### Computed minimum direct gap, electron affinity and ionisation energy of films that contain lithium

Each row is one of 7 films that contain lithium. The columns hold minimum direct gap, electron affinity and ionisation energy. The values come from HSE06@PBE calculations run in GPAW 26.7.0. The crystal structures were relaxed with PBEsol before these calculations.

\begin{tabular}{lrrrrr}
\hline
crystal & crystal structure & film & minimum direct gap (eV) & electron affinity (eV) & ionisation energy (eV) \\
\hline
LiAgF4(001) & P2\_1/c & 8.1 Å & 3.257 & 7.36 & 10.6 \\
Li2ZnGeO4(010) & C2/m & 5.8 Å & 4.505 & 3.21 & 7.7 \\
Na2LiH3S3(100) & – & 11 Å, Li at the surface & 4.215 & 2.28 & 6.5 \\
LiInAsCl(11-20) & R3m & 4.2 Å & 2.964 & 2.95 & 5.9 \\
Na2Li2TeSe(11-20) & R3m & 9.4 Å & 2.980 & 1.98 & 5.0 \\
RbLiS(100) & P4/nmm & 6.5 Å & 3.029 & 1.72 & 4.6 \\
Li3Sb(110) & Fm-3m & 6.9 Å & 1.150 & 3.26 & 4.4 \\
\hline
\end{tabular}

The minimum direct gaps mostly follow the ionisation energies. A crystal with a higher ionisation energy usually has a larger minimum direct gap. LiInAsCl(11-20) and RbLiS(100) are one exception to this. The ionisation energy of LiInAsCl(11-20) is higher (5.9 eV against 4.6 eV). Its minimum direct gap is smaller (2.964 eV against 3.029 eV). The minimum direct gap ranges from 1.150 eV for Li3Sb(110) to 4.505 eV for Li2ZnGeO4(010).